## Calculated ionisation energy, minimum direct gap and electron affinity for films that contain potassium

The table lists ionisation energy, minimum direct gap and electron affinity for 11 films that contain potassium. All values were calculated with r2SCAN in VASP. Geometries were taken from PBE relaxations done before these calculations.

```
crystal         crystal structure                     film  ionisation energy (eV)  minimum direct gap (eV)  electron affinity (eV)
K3P(0001)                P6_3/mmc                   20.3 Å                    2.06                      0.6                   1.547
K2HCl(11-20)                 R-3m                    8.6 Å                    4.18                      3.6                   0.593
KSbS2(001)                   C2/c                   14.8 Å                    4.93                      1.6                   3.290
KI(110)                 CsCl type                   12.3 Å                    5.28                      3.8                   1.526
CsK2I3(110)                     –   10 Å, K at the surface                    5.45                      3.6                   1.889
K2IBr(110)                 P4/mmm                   14.8 Å                    5.51                      4.0                   1.499
KCaCO3F(11-20)              P-6m2                    5.2 Å                    5.91                      4.6                   1.296
KF(001)                 rock salt                   16.3 Å                    6.34                      6.0                   0.343
K3Ag2F5(001)                    –  14 Å, Ag at the surface                    6.35                      3.0                   4.206
KBH4(110)                   F-43m                   11.9 Å                    6.75                      6.0                   0.708
K2PdCl6(111)                Fm-3m                    5.7 Å                    7.22                      1.7                   5.517
```

Nearly equal electron affinity (1.547 eV for K3P(0001), 1.526 eV for KI(110)) comes here with clearly different minimum direct gap, 0.6 eV against 3.8 eV. Mostly, the minimum direct gap is smaller in crystals whose electron affinity is larger. The tendency does not always hold. For K3Ag2F5(001), the electron affinity is larger than for K3P(0001) (4.206 eV against 1.547 eV), and still its minimum direct gap is larger (3.0 eV against 0.6 eV).